# Calculated volume per atom, maximum atomic spin moment and band gap on the k-point mesh for crystals that contain strontium

For 15 crystals that contain strontium we have calculated the volume per atom, maximum atomic spin moment and band gap on the k-point mesh with PBE+U, and the runs were done in VASP. The results are tabulated below. Gaps under 0.1 eV are given as zero.

| crystal | structure | volume per atom (Å³) | max. spin moment of an atom (μB) | gap on the k-point mesh (eV) |
|---|---|---|---|---|
| SrHfNi2O6 | R-3c | 14.1 | 1.45 | 0.00 |
| Rb4SrNi3F12 | R-3m | 17.2 | 1.83 | 5.51 |
| Sr6Y2V4O15 | C2 | 15.2 | 1.86 | 1.52 |
| Sr5Cr3Ni2O14 | C2/m | 13.3 | 2.00 | 0.81 |
| Ba3SrCr4O12 | Pmmm | 12.4 | 2.53 | 0.00 |
| Sr3VCoO6 | R-3c | 13.8 | 2.68 | 1.23 |
| Sr2LaCr3O8 | P4/mmm | 13.2 | 2.84 | 0.00 |
| Sr4MnO6 | R-3c | 14.9 | 3.17 | 2.02 |
| SrCoNiF7 | C2 | 12.8 | 3.25 | 1.64 |
| SrTaMnO5 | C2/c | 14.0 | 3.77 | 1.20 |
| Sr2Ca2Mn9O17 | C2 | 12.8 | 4.44 | 0.00 |
| Sr2Mn3O5 | C2/m | 14.2 | 4.51 | 0.89 |
| SrMn3Ge4O12 | Im-3 | 10.5 | 4.63 | 0.64 |
| Sr2Mn2Ni5F18 | P-1 | 12.9 | 4.67 | 3.96 |
| Sr3Eu2Sn2As6 | Pbam | 29.4 | 6.73 | 0.00 |

The maximum atomic spin moment is largest for Sr3Eu2Sn2As6 (6.73 μB) and smallest for SrHfNi2O6 (1.45 μB). Maximum atomic spin moment and volume per atom do not appear to be connected in any clear way across these crystals. Mean maximum atomic spin moment: 4.20 μB for the 6 crystals that contain manganese, 2.80 μB for all the others.